This table covers 13 crystals that contain lead. It shows the bulk modulus, Young's modulus and density of each. The values were computed with PET-OMAD-S+D3(BJ), using UPET.

```
crystal	structure	bulk modulus (GPa)	Young's modulus (GPa)	density (g/cm³)
Cs2Pb2BrCl5	I4/mmm	26.1	26	4.4
Cs2Pb2Br3Cl3	Fmmm	24.3	23	4.7
Si7PbC8	Pm	200.8	338	4.7
Si5PbN8	Pm	161.2	221	4.9
Cs4Pb4BrCl11	Pm	20.6	24	4.9
Si5PbC6	Cm	195.6	323	5.2
Si5PbC6	P31m	201.6	363	5.2
Cs2SnPbI6	Pmc2_1	17.2	20	5.7
Zr3HfPb4S12	Pm	40.7	69	6.5
Si2GePbO8	Pm	220.0	317	6.7
ZrHfPb2S6	Pmc2_1	40.6	70	6.8
SiGePbN4	Pm	145.8	154	6.9
ZrHf3Pb4S12	Pm	38.6	67	7.2
```

There is no clear trend of the bulk modulus with the density in this table.